Volume per atom and elastic constant C33 of crystals of space group P4/mmm

This table gives 8 crystals of space group P4/mmm and their volume per atom and elastic constant C33. All values come from MACE-MPA-0 calculations run in MACE 0.3.16.

| crystal | volume per atom (Å³) | C33 (GPa) |
|---|---|---|
| Cs2AlAuI6 | 41.578 | 24.36 |
| In5Ag | 25.266 | 41.70 |
| Mg5ZnSe6 | 20.586 | 109.61 |
| Zn4P2S | 18.227 | 122.08 |
| Ba2GePbO6 | 14.482 | 197.30 |
| La2AlBiO6 | 14.204 | 278.93 |
| Zr2BC | 14.042 | 393.64 |
| Mg5HgO6 | 10.869 | 149.70 |

The volume per atom and the elastic constant C33 tend to move in opposite directions. A larger volume per atom usually goes with a lower elastic constant C33. La2AlBiO6 goes against this tendency when set beside Mg5HgO6. Its volume per atom is larger (14.204 Å³ against 10.869 Å³). Its elastic constant C33 is higher (278.93 GPa against 149.70 GPa).